## Elastic constant C12, elastic constant C13, elastic constant C33 and volume per atom of crystals that contain iron

Calculated values of elastic constant C12, elastic constant C13, elastic constant C33 and volume per atom are given for 11 crystals that contain iron. All calculations were carried out in LAMMPS at the EAM level.

| crystal | structure | C12 (GPa) | C13 (GPa) | C33 (GPa) | volume per atom (Å³) |
|---|---|---|---|---|---|
| Fe2NiPd | P4/mmm | 133.67 | 133 | 180.58 | 12.464 |
| Fe4Co3Ni | I4/mmm | 56.33 | 159 | 199.49 | 11.410 |
| Fe2CoPt5 | P4/mmm | 171.95 | 221 | 299.38 | 13.403 |
| Fe9Ni | P-6m2 | 128.29 | 52 | 218.12 | 11.791 |
| FeCo2Pd4 | R-3m | 148.39 | 128 | 303.43 | 13.467 |
| Fe2Co3Pt3 | R3m | 152.97 | 128 | 289.04 | 12.737 |
| Fe2Co3Cu3 | P4mm | 121.18 | 124 | 162.62 | 11.614 |
| FeCoPd | I4mm | 112.93 | 160 | 159.31 | 12.620 |
| Fe5Cu3 | R-3m | 95.39 | 74 | 233.47 | 11.890 |
| FeCo2Pt4 | R-3m | 196.76 | 167 | 336.83 | 13.178 |
| Fe2Co2Ni3 | I4mm | 57.37 | 140 | 191.21 | 11.172 |

Of all entries, FeCo2Pd4 has the largest volume per atom, at 13.467 Å³, and Fe2Co2Ni3 the smallest, at 11.172 Å³. Crystals with a larger volume per atom tend to have a higher elastic constant C12 as well.

An exception to this tendency is FeCo2Pd4: its volume per atom is larger than that of FeCo2Pt4 (13.467 Å³ against 13.178 Å³), yet its elastic constant C12 is lower (148.39 GPa against 196.76 GPa). Of the crystals listed, 3 contain platinum. Their mean volume per atom is 13.106 Å³, against 12.053 Å³ for the remaining entries.